This table covers 13 point defects in crystals that contain silicon. The change in volume per atom and distance to the site's neighbours shown for each were calculated with r2SCAN+rVV10, with VASP 6.6.1 as the code.

```json
[
  {"crystal": "SiTe2", "crystal structure": "CdI2 type", "defect": "5.56% Au", "change in volume (%)": 0.04, "mean distance to neighbours (Å)": 2.769},
  {"crystal": "WMoSi3Ge", "crystal structure": "P4mm", "defect": "Sn-doped, cell of 24 atoms", "change in volume (%)": 2.86, "mean distance to neighbours (Å)": 2.740},
  {"crystal": "CoNi4Si10", "crystal structure": "Immm", "defect": "10% In", "change in volume (%)": 5.36, "mean distance to neighbours (Å)": 2.649},
  {"crystal": "TaWSi4", "crystal structure": "C2/m", "defect": "Zr-doped, cell of 36 atoms", "change in volume (%)": 1.11, "mean distance to neighbours (Å)": 2.707},
  {"crystal": "Si2GeC", "crystal structure": "P3m1", "defect": "As-doped, cell of 32 atoms", "change in volume (%)": 4.58, "mean distance to neighbours (Å)": 2.428},
  {"crystal": "ZrNi2Si2", "crystal structure": "I4/mmm", "defect": "25% Ga", "change in volume (%)": 2.08, "mean distance to neighbours (Å)": 2.329},
  {"crystal": "Si4SnC", "crystal structure": "P3m1", "defect": "B-doped, −1.6% biaxial strain in the (0001) plane, cell of 24 atoms", "change in volume (%)": 0.71, "mean distance to neighbours (Å)": 2.143},
  {"crystal": "W3Si4Ge2", "crystal structure": "I4/mmm", "defect": "25% Al", "change in volume (%)": -0.06, "mean distance to neighbours (Å)": 2.662},
  {"crystal": "SiSn", "crystal structure": "R-3m", "defect": "25% Al", "change in volume (%)": -5.57, "mean distance to neighbours (Å)": 2.597},
  {"crystal": "MgSiN2", "crystal structure": "R3m", "defect": "25% C", "change in volume (%)": 2.46, "mean distance to neighbours (Å)": 1.754},
  {"crystal": "HfSiO4", "crystal structure": "I4_1/amd", "defect": "In-doped, cell of 36 atoms", "change in volume (%)": 1.10, "mean distance to neighbours (Å)": 2.253},
  {"crystal": "NiPtSi2", "crystal structure": "Pmn2_1", "defect": "25% In", "change in volume (%)": 10.48, "mean distance to neighbours (Å)": 2.808},
  {"crystal": "SiSe2", "crystal structure": "Ibam", "defect": "Fe-doped, cell of 36 atoms", "change in volume (%)": -0.76, "mean distance to neighbours (Å)": 2.338}
]
```

In this table there is no clear relation between the change in volume per atom and the distance to the site's neighbours. Looking at the change in volume per atom, NiPtSi2 with 25% In comes out on top with 10.48 %, and SiSn with 25% Al comes last with -5.57 %.